For this table we took 8 crystals of space group Cm that contain phosphorus and ran MACE-MPA-0 calculations in MACE 0.3.16 to get their volume per atom and minimum optical phonon frequency.

```
crystal      volume per atom (Å³)  min. optical phonon at Γ (cm⁻¹)
Al4In2As5P                  24.81                               53
YAl2Ga2InP6                 23.15                              -27
Ga5As3P2                    22.47                               74
Al3AsP2                     21.48                               84
Ga3SbAsPN2                  17.99                               47
TaNbP2                      15.47                               87
Al6PN5                      12.10                              140
Fe3NiP4                     11.04                             -104
```

We looked for a link between volume per atom and minimum optical phonon frequency and, for these crystals, did not find a clear one. We grouped together the 4 crystals that contain arsenic. Their volume per atom averaged 21.69 Å³, while the other crystals averaged 15.44 Å³. Al4In2As5P stood out with the largest volume per atom of the set, 24.81 Å³, and Fe3NiP4 with the smallest volume per atom, 11.04 Å³. We wrote the imaginary phonon frequencies as negative numbers in the table. Wherever one showed up, it told us the structure was not stable as it stood.